Set: 8 films that contain nitrogen. Quantities: band gap and ionisation energy. Source: PBEsol calculations in VASP.

```
crystal                crystal structure                     film  band gap (eV)  ionisation energy (eV)
ScGa2N3(110)                           –  10 Å, Sc at the surface           1.19                   3.220
GaAlN2(11-20)                       R-3m                    7.3 Å           0.00                   4.571
B4PN3(010)                            Cm                    6.5 Å           0.77                   5.087
In2PN(110)                        Pmc2_1                   13.3 Å           0.49                   5.223
Sc5Al5In10As4N16(010)                  –   8 Å, As at the surface           1.05                   5.525
AlN(11-20)                      wurtzite                    7.8 Å           2.75                   5.726
GaN(110)                     zinc blende                    8.1 Å           1.53                   5.802
Ga4BN5(10-10)                          –   14 Å, B at the surface           1.88                   5.913
```

In most cases, where the band gap is larger, the ionisation energy is higher. Not all pairs follow the trend. ScGa2N3(110) has a larger band gap than In2PN(110) (1.19 eV vs. 0.49 eV). Its ionisation energy is lower, though: 3.220 eV vs. 5.223 eV. The band gap spans from 0.00 eV for GaAlN2(11-20) to 2.75 eV for AlN(11-20).